The change in volume per atom and distance to the site's neighbours of beryllium-doped crystals that contain arsenic

The table brings together 9 beryllium-doped crystals that contain arsenic and their change in volume per atom and distance to the site's neighbours, every figure the result of a calculation with PBE, run in GPAW.

| crystal | crystal structure | defect | change in volume (%) | mean distance to neighbours (Å) |
|---|---|---|---|---|
| Ga6As5P | P3m1 | Be-doped, cell of 36 atoms | -1.661 | 2.2898 |
| Ga4InAs5 | R3m | Be-doped, cell of 30 atoms | -2.737 | 2.3192 |
| GaAs | zinc blende | Be-doped, cell of 32 atoms | -2.076 | 2.2977 |
| Ga3AlAs4 | Amm2 | Be-doped, cell of 32 atoms | -1.880 | 2.2999 |
| Ti2GaAs3 | P-6m2 | Be-doped, cell of 24 atoms | -6.906 | 2.5666 |
| MgCuAs | P4/nmm | Be-doped, cell of 24 atoms | -0.036 | 2.7403 |
| Ga3InAs4 | R3m | Be-doped, cell of 32 atoms | -2.220 | 2.3366 |
| Al3Ga4As7 | Cm | Be-doped, cell of 28 atoms | -2.051 | 2.3020 |
| GaAlAs2 | R3m | Be-doped, cell of 32 atoms | -1.756 | 2.3183 |

The change in volume per atom and the distance to the site's neighbours show no clear relation to each other here. For distance to the site's neighbours, Be-doped MgCuAs sits at the upper end of the table with 2.7403 Å and Be-doped Ga6As5P at the lower end with 2.2898 Å.